### Maximum gap near the Fermi level and outward shift of the neighbours in cadmium vacancies in crystals that contain selenium

For this comparison I took 8 cadmium vacancies in crystals that contain selenium and calculated their maximum gap near the Fermi level and outward shift of the neighbours with r2SCAN, using VASP.

| crystal | crystal structure | defect | max. gap near the Fermi level (eV) | mean outward shift of neighbours (Å) |
|---|---|---|---|---|
| CdHg2Te2Se | P3m1 | Cd vacancy, cell of 23 atoms | 0.27 | -0.1 |
| In2CdSe4 | P-42m | Cd vacancy, cell of 27 atoms | 0.80 | -0.5 |
| Cd2TeSe | R3m | Cd vacancy (next to 3 Se and 1 Te), cell of 27 atoms | 1.12 | -0.1 |
| Cd4Se3S | P3m1 | Cd vacancy (site 3 of 4), cell of 31 atoms | 1.22 | -0.2 |
| ZnCd2SeS2 | I-4m2 | Cd vacancy, cell of 29 atoms | 1.25 | -0.4 |
| Cd5Te4Se | R3m | Cd vacancy (site 3 of 5), cell of 29 atoms | 1.26 | 0.0 |
| Cd3SeS2 | Imm2 | Cd vacancy (next to 2 S and 2 Se), cell of 29 atoms | 1.34 | -0.5 |
| MgCd4Te4Se | Cm | Cd vacancy (site 2 of 4), cell of 29 atoms | 1.59 | -0.2 |

In this table I find no clear connection between the maximum gap near the Fermi level and the outward shift of the neighbours. Splitting the table in two, I get a mean outward shift of the neighbours of -0.1 Å for the 4 crystals that contain tellurium and of -0.4 Å for the rest.